The table lists the substitution energy and maximum gap near the Fermi level of 12 point defects in crystals that contain selenium, calculated with r2SCAN in VASP.

```
crystal      crystal structure                             defect  substitution energy (eV)  max. gap near the Fermi level (eV)
Hf3Se5S                      –  As-doped, sheet, cell of 36 atoms                      2.75                                 0.9
Mg2Pb4Se3S3                 Cm         Sb-doped, cell of 24 atoms                      2.30                                 0.5
Ga2SeS2                 I4_1md         Sn-doped, cell of 30 atoms                      1.88                                 1.1
Zn3Cd3TeSe5               P3m1          I-doped, cell of 36 atoms                      1.49                                 0.9
HfCu2Se3                  C2/m         Cl-doped, cell of 24 atoms                      0.90                                 0.8
MnCdSe2                     Cm         Cl-doped, cell of 32 atoms                      0.83                                 1.3
Re2MoSe4                    P1         Ru-doped, cell of 28 atoms                      0.73                                 0.6
GaCuSiSe4                  I-4         Zn-doped, cell of 35 atoms                      0.59                                 2.0
SnPb2TeSe2                Immm         Ga-doped, cell of 30 atoms                      0.24                                 0.3
ZrSe2                   Pca2_1         Cl-doped, cell of 24 atoms                      0.07                                 0.8
BiSbTeSe2                    –  Cl-doped, sheet, cell of 35 atoms                     -0.71                                 1.2
CuAgHgSiSe4                I-4         Zn-doped, cell of 32 atoms                     -0.82                                 0.3
```

In this table the substitution energy and the maximum gap near the Fermi level show no clear relation. All defects here are neutral, and their energies are for atoms exchanged with the pure elements.